**A table of density and volume per atom for crystals that contain zirconium**

We report the density and volume per atom of 11 crystals that contain zirconium, calculated at the MACE-MPA-0 level with MACE. Mean atomic masses are taken from the chemical formulas rather than from the calculations.

```
crystal     structure  density (g/cm³)  mean atomic mass (u)  volume per atom (Å³)
ZrV2H4         I4_1/a             5.52                  28.2                   8.5
Zr3Ti2O10        C2/m             5.33                  35.3                  11.0
Ca2ZrSnO6        Pmm2             4.47                  38.6                  14.3
ZrFe2Si2       I4/mmm             6.17                  51.8                  14.0
Zr3MoN4          Cmmm             7.51                  53.2                  11.8
ZrNb5N6          C2/m             7.78                  53.3                  11.4
ZrSi        CsCl type             5.35                  59.7                  18.5
ZrTaV2Si4        Pmmm             6.82                  60.8                  14.8
ZrTiGe2          Pmmn             6.66                  71.1                  17.7
ZrSn2Pb3O9         Cm             8.24                  72.9                  14.7
ZrGeTe4        Cmc2_1             5.63                 112.4                  33.2
```

The volume per atom ranges from 8.5 Å³ for ZrV2H4 to 33.2 Å³ for ZrGeTe4. As a general tendency, the mean atomic mass is higher in crystals whose volume per atom is larger. The trend does not hold for Ca2ZrSnO6 and ZrNb5N6. Although Ca2ZrSnO6 has the larger volume per atom (14.3 Å³ versus 11.4 Å³), its mean atomic mass of 38.6 u is lower than the 53.3 u of ZrNb5N6.